The rows hold 7 crystals that contain gallium. Their formation energy, density and mean nearest-neighbour distance are calculated values, obtained with r2SCAN+D3(BJ) in the unnamed plane-wave code. The mean atomic masses need no calculation. The formulas fix them.

```
crystal           formation energy (eV/atom)  density (g/cm³)  mean nearest-neighbour distance (Å)  mean atomic mass (u)
GaB5PN5 (P3m1)                         -0.45             3.10                                1.633                  18.7
AlGa2BP4 (Pmm2)                         0.11             2.90                                2.098                  37.6
Al3GaIn4O12 (R3)                       -2.41             6.47                                1.936                  40.1
La2AlGaO6 (C2/m)                       -3.35             6.95                                2.010                  47.1
GaAgSeS (P-6m2)                        -0.17             4.93                                2.400                  72.2
GaInAsP (Cm)                           -0.37             5.06                                2.449                  72.6
Ga2SnI6 (R3)                           -0.79             4.64                                2.629                 113.3
```

The formation energy of AlGa2BP4 is the highest here, at 0.11 eV/atom. That of La2AlGaO6 is the lowest, at -3.35 eV/atom. Sort the rows by density, and the formation energy mostly falls. Exceptions exist. Take GaAgSeS: its density, 4.93 g/cm³, is higher than that of GaB5PN5, 3.10 g/cm³. Yet its formation energy, -0.17 eV/atom, is higher than that of GaB5PN5, -0.45 eV/atom. Split the table. The 3 crystals that contain phosphorus average -0.24 eV/atom in formation energy, the remaining ones -1.68 eV/atom.